**Table of band gaps for crystals of space group P-43m that contain phosphorus**

I ran r2SCAN calculations in VASP for 11 crystals of space group P-43m that contain phosphorus, and the table gives the band gaps that came out of them. Before these calculations, I relaxed the crystal structures with PBE. Unlike the other columns, the mean atomic mass follows from the formula alone.

```
crystal   band gap (eV)  mean atomic mass (u)
In4P3N            0.000                 70.78
Y4P2Se3           0.485                 72.72
Y4P2S3            0.506                 57.08
In4AsP3           0.604                 78.39
B4P3N             0.771                 18.77
Al4P3N            0.912                 26.86
Ga4As3P           0.941                 66.83
GaIn3P4           1.052                 67.26
Y3ZnTlP4          1.202                 73.37
AlIn3P4           1.543                 61.92
Y3BePS4           2.003                 48.33
```

The largest band gap in the table belongs to Y3BePS4, at 2.003 eV, and the smallest to In4P3N, at 0.000 eV. If I sort the crystals by band gap, the mean atomic masses show no clear pattern along the list. Averaged over the 3 crystals that contain nitrogen, the band gap is 0.561 eV, compared with 1.042 eV for the remaining crystals.